Listed are 7 crystals that contain ruthenium with their densities of states near the Fermi level, as calculated in the unnamed code with HSE12. The crystal structures had been relaxed with r2SCAN beforehand. Mean atomic masses were taken from the formulas and were not a result of the calculations.

| crystal | structure | DOS within 0.2 eV of the Fermi level (states/eV per atom) | mean atomic mass (u) |
|---|---|---|---|
| RuO3 | P6_322 | 0.219 | 37 |
| Ti5Ru4W | P4/mmm | 0.273 | 83 |
| Al5CoRu4 | P4/mmm | 0.414 | 60 |
| TaNbRu3W | P4mm | 0.467 | 127 |
| TiTaNbRu3 | P4mm | 0.508 | 104 |
| HfTaNbRu3 | P4mm | 0.655 | 126 |
| ZrTaNbRu3 | P4mm | 0.677 | 111 |

- On the whole, a higher mean atomic mass went with a higher density of states near the Fermi level in this table.
- TaNbRu3W and ZrTaNbRu3 did not fit the tendency. TaNbRu3W had the higher mean atomic mass, 127 u against 111 u, and still the lower density of states near the Fermi level, 0.467 states/eV per atom against 0.677 states/eV per atom.
- Going down the group in TiTaNbRu3 0.508 states/eV per atom, ZrTaNbRu3 0.677 states/eV per atom, HfTaNbRu3 0.655 states/eV per atom, the density of states near the Fermi level followed no single direction.